A table of electron affinity, ionisation energy and minimum direct gap for films with (100) faces

We start with a table of 9 films with (100) faces. Its columns show the electron affinity, ionisation energy and minimum direct gap, each calculated with CP2K 2026.2 at the PBE level. Note for beginners: the structures were not relaxed with the same method. That step was done beforehand with PBEsol.

```
crystal         crystal structure    film  electron affinity (eV)  ionisation energy (eV)  minimum direct gap (eV)
AlGa2Bi3(100)               I-4m2   9.0 Å                     3.9                    4.09                      0.2
Sc2InN3(100)                 C2/m   9.6 Å                     3.8                    4.10                      0.3
Ga3In2As5(100)                 C2   9.2 Å                     3.9                    4.62                      0.8
AlBN2(100)                 Pmn2_1   4.2 Å                     3.0                    5.28                      2.4
Al4GaAs5(100)                Imm2   4.0 Å                     3.7                    5.63                      1.9
BaTa2O6(100)                 Pbam   6.1 Å                     2.8                    5.65                      3.5
ZnGeN2(100)                Pna2_1   5.4 Å                     4.1                    5.70                      1.7
LiCuS2(100)                  Pnnm  11.7 Å                     5.3                    6.02                      1.0
HfTiO4(100)                Pmn2_1   3.9 Å                     3.4                    7.64                      4.2
```

The largest electron affinity in this table is that of LiCuS2(100), 5.3 eV, while the smallest is that of BaTa2O6(100), 2.8 eV. There is a tendency here: the larger the electron affinity, the smaller the minimum direct gap. It does not hold for every pair. Compare ZnGeN2(100) with Sc2InN3(100). Although ZnGeN2(100) has the larger electron affinity of the two (4.1 eV and 3.8 eV), its minimum direct gap of 1.7 eV is larger than the 0.3 eV of Sc2InN3(100).